Table of band gaps for crystals of space group Cm that contain phosphorus

Calculations with PBE, run in ABINIT 10.8.3, provide the band gaps of the 7 crystals of space group Cm that contain phosphorus below. The mean atomic mass listed here derives from the formula and needs no calculation.

```
crystal	mean atomic mass (u)	band gap (eV)
Al2AsP	39.96	1.5
AlGa2SbP2	58.36	0.8
Al2Ga2As3P	56.14	0.9
Ga2AsP	61.34	0.8
In2AsP	83.88	0.0
Al4GaSbP4	42.33	0.7
GaAlP2	39.66	1.7
```

Of all entries, GaAlP2 has the largest band gap (1.7 eV) and In2AsP the smallest band gap (0.0 eV). Crystals with a higher mean atomic mass tend to have a smaller band gap, though not in every case. One exception involves AlGa2SbP2 and Al4GaSbP4. The mean atomic mass of AlGa2SbP2 (58.36 u) exceeds that of Al4GaSbP4 (42.33 u), while its band gap (0.8 eV) is larger than that of Al4GaSbP4 (0.7 eV). The band gap drops steadily along Al2AsP 1.5 eV, Ga2AsP 0.8 eV, In2AsP 0.0 eV, where a single element descends its group.